**Data for films with (11-20) faces: calculated density of states near the Fermi level and mean nearest-neighbour distance**

We calculated the density of states near the Fermi level and mean nearest-neighbour distance of 13 films with (11-20) faces with PBEsol. The calculations were run in VASP, and the results are collected in the table below.

<table>
<tr><th>crystal</th><th>crystal structure</th><th>film</th><th>DOS within 0.2 eV of the Fermi level (states/eV per atom)</th><th>mean nearest-neighbour distance (Å)</th></tr>
<tr><td>Si13Ge2C5(11-20)</td><td>–</td><td>8 Å, Ge at the surface</td><td>0.27</td><td>2.0036</td></tr>
<tr><td>Y2AlB6(11-20)</td><td>–</td><td>10 Å, Al at the surface</td><td>0.35</td><td>2.0383</td></tr>
<tr><td>HfMoN2(11-20)</td><td>P-6m2</td><td>8.8 Å</td><td>0.44</td><td>2.1055</td></tr>
<tr><td>CoCuSbAs(11-20)</td><td>P3m1</td><td>5.7 Å</td><td>0.77</td><td>2.3660</td></tr>
<tr><td>CoNiPd(11-20)</td><td>P3m1</td><td>6.5 Å</td><td>1.21</td><td>2.3936</td></tr>
<tr><td>CoCuSn(11-20)</td><td>P6_3/mmc</td><td>6.4 Å</td><td>1.15</td><td>2.5570</td></tr>
<tr><td>MnNiTe2(11-20)</td><td>R-3m</td><td>5.7 Å</td><td>0.52</td><td>2.5710</td></tr>
<tr><td>NiSnSb2(11-20)</td><td>R3m</td><td>6.3 Å</td><td>0.70</td><td>2.5860</td></tr>
<tr><td>CaSi2(11-20)</td><td>CdI2 type</td><td>7.7 Å</td><td>0.37</td><td>2.6309</td></tr>
<tr><td>TiAl(11-20)</td><td>WC type</td><td>8.5 Å</td><td>0.91</td><td>2.7093</td></tr>
<tr><td>BaPtSb(11-20)</td><td>P-6m2</td><td>4.5 Å</td><td>0.90</td><td>2.8126</td></tr>
<tr><td>RbSmTe2(11-20)</td><td>R-3m</td><td>4.6 Å</td><td>2.11</td><td>3.1583</td></tr>
<tr><td>Y(11-20)</td><td>hcp</td><td>5.4 Å</td><td>2.07</td><td>3.3628</td></tr>
</table>

The density of states near the Fermi level and the mean nearest-neighbour distance tend to go together here. Where the density of states near the Fermi level is higher, the mean nearest-neighbour distance is mostly larger as well. One exception is CoCuSbAs(11-20). Its density of states near the Fermi level is higher than that of CaSi2(11-20) (0.77 states/eV per atom against 0.37 states/eV per atom), yet its mean nearest-neighbour distance is smaller (2.3660 Å against 2.6309 Å).

The same departure from the tendency also appears for CoNiPd(11-20) and NiSnSb2(11-20): the density of states near the Fermi level of CoNiPd(11-20) is higher (1.21 states/eV per atom versus 0.70 states/eV per atom), but its mean nearest-neighbour distance is smaller, at 2.3936 Å compared with 2.5860 Å. Of the crystals listed, RbSmTe2(11-20) has the highest density of states near the Fermi level, at 2.11 states/eV per atom, and Si13Ge2C5(11-20) has the lowest density of states near the Fermi level, at 0.27 states/eV per atom.